This table holds calculated effective electron mass and mean nearest-neighbour distance for 20 crystals of space group Cm. The method is PBEsol, the program VASP. Unlike the other columns, the mean atomic mass comes from the formula alone.

```
crystal         electron mass (mₑ)  mean nearest-neighbour distance (Å)  mean atomic mass (u)
ZnCd3Te4                     0.065                                2.723                   114
Ag2HgSiTe3S                  0.091                                2.451                   107
Cd6TeSe4S                    0.057                                2.615                    96
Al3Ga2Sb4As                  0.052                                2.580                    78
Al3GaSb3As                   0.058                                2.567                    74
Ga3In3As2P4                  0.044                                2.425                    69
Zn4Be2Te2Se3S                0.167                                2.344                    67
CdZnS2                       0.144                                2.374                    60
Al4GaB3As8                   0.145                                2.218                    51
YSc2InN4                     0.408                                2.273                    44
ScGa4InN6                    0.174                                1.971                    44
Mg3Zn2HgO6                   0.233                                1.987                    42
YScGa4N6                     0.473                                1.981                    41
Al3GaIn2N6                   0.193                                1.940                    39
YSc2AlGaN5                   0.356                                2.104                    35
LuScC3N6                     0.866                                1.408                    31
Mg3ScAl3In2O12               0.346                                1.939                    30
Mg2Zn2SiGeO8                 0.327                                1.776                    29
MgGeO3                       0.235                                1.831                    29
Si3GeC4                      0.356                                1.894                    26
```

At 0.866 mₑ, the effective electron mass of LuScC3N6 is the largest in the table. At 0.044 mₑ, that of Ga3In3As2P4 is the smallest. Effective electron mass and mean atomic mass tend to move in opposite directions, a larger effective electron mass mostly paired with a lower mean atomic mass. One exception is YScGa4N6. Its effective electron mass is larger than that of MgGeO3, 0.473 mₑ against 0.235 mₑ, but its mean atomic mass is higher, 41 u against 29 u. The 6 crystals that contain scandium have a mean effective electron mass of 0.437 mₑ, the others one of 0.155 mₑ.